### Sheets that contain sulfur: effective electron mass, layer spacing and ionisation energy

The table lists effective electron mass, layer spacing and ionisation energy for 6 sheets that contain sulfur. All values were calculated with r2SCAN+rVV10 in VASP.

| crystal | form | electron mass (mₑ) | layer spacing (Å) | ionisation energy (eV) |
|---|---|---|---|---|
| PtSnSe2S2 | 2 layers | 0.5 | 5.74 | 6.2 |
| SnS2 | 5 layers | 0.4 | 5.97 | 7.0 |
| SnPS3 | 2 layers | 0.7 | 6.44 | 5.9 |
| Mo2SeS3 | 2 layers | 0.5 | 6.45 | 5.9 |
| MgSnP2S6 | 2 layers | 0.6 | 6.57 | 5.8 |
| GaInS2 | 2 layers | 0.2 | 7.90 | 6.5 |

Crystals with a higher ionisation energy tend to have a smaller effective electron mass. SnS2 breaks the tendency. With 7.0 eV, its ionisation energy is higher than the 6.5 eV of GaInS2. Its effective electron mass of 0.4 mₑ is larger than the 0.2 mₑ of GaInS2. The largest effective electron mass belongs to SnPS3 (0.7 mₑ), and the smallest effective electron mass to GaInS2 (0.2 mₑ).